Using VASP at the LAK level, we obtain the maximum zone-centre phonon frequency without LO shift and lattice parameter c for 8 crystals of space group P-4m2. The table below summarizes them.

| crystal | max. phonon at Γ, no LO shift (cm⁻¹) | c (Å) |
|---|---|---|
| Cd2SeS | 244.88 | 6.1045 |
| In2AsP | 291.88 | 6.0846 |
| Al2SbAs | 363.71 | 6.0108 |
| YGaN2 | 607.49 | 4.9319 |
| B2SbAs | 676.74 | 5.0974 |
| GaBP2 | 693.74 | 5.1972 |
| NbAlO4 | 727.76 | 5.2460 |
| HfSiC2 | 771.35 | 4.8129 |

For the maximum zone-centre phonon frequency without LO shift, HfSiC2 marks the upper end of the table at 771.35 cm⁻¹, and Cd2SeS marks the lower end at 244.88 cm⁻¹. A larger lattice parameter c tends to go with a lower maximum zone-centre phonon frequency without LO shift in this table. One exception concerns NbAlO4 and YGaN2: NbAlO4 has the larger lattice parameter c, 5.2460 Å compared with 4.9319 Å, but its maximum zone-centre phonon frequency without LO shift, 727.76 cm⁻¹, is higher than the 607.49 cm⁻¹ of YGaN2.